Exercise: defect formation energy and gap between filled and empty levels for a set of point defects in crystals that contain tungsten

Consider the following 9 point defects in crystals that contain tungsten. Their defect formation energy and gap between filled and empty levels were calculated using GPAW at the r2SCAN level, and the results are given in the table.

```
crystal	crystal structure	defect	defect formation energy (eV)	gap between filled and empty levels (eV)
WMoO6	P4mm	O vacancy (next to 1 W), cell of 31 atoms	3.54	0.00
W2MoS6	–	Mo vacancy, sheet, cell of 35 atoms	7.00	0.39
WO3	ReO3 type	Ar interstitial, cell of 33 atoms	1.97	0.94
WMoPb2O8	I-4	Pb vacancy (site 2 of 2), cell of 23 atoms	5.69	0.96
Cd2WMoO8	P2	O vacancy (site 1 of 4), cell of 23 atoms	4.22	1.10
WTeSe	–	Te vacancy, sheet, cell of 35 atoms	2.04	1.19
NaLaW2O8	I-4	O vacancy (site 1 of 2), cell of 23 atoms	5.69	1.69
HfWO5	C2/m	Xe interstitial, cell of 29 atoms	3.38	1.87
SrWO4	I4_1/a	O vacancy, cell of 23 atoms	5.70	2.06
```

The gap between filled and empty levels does not follow the defect formation energy in any obvious way here. Averaged over the 4 crystals that contain molybdenum, the gap between filled and empty levels comes to 0.61 eV, compared with 1.55 eV for the rest. Of all the crystals listed, the O vacancy in SrWO4 has the largest gap between filled and empty levels (2.06 eV) and the O vacancy in WMoO6 the smallest (0.00 eV). Each defect is neutral, and its energy is given for atoms exchanged with the pure elements.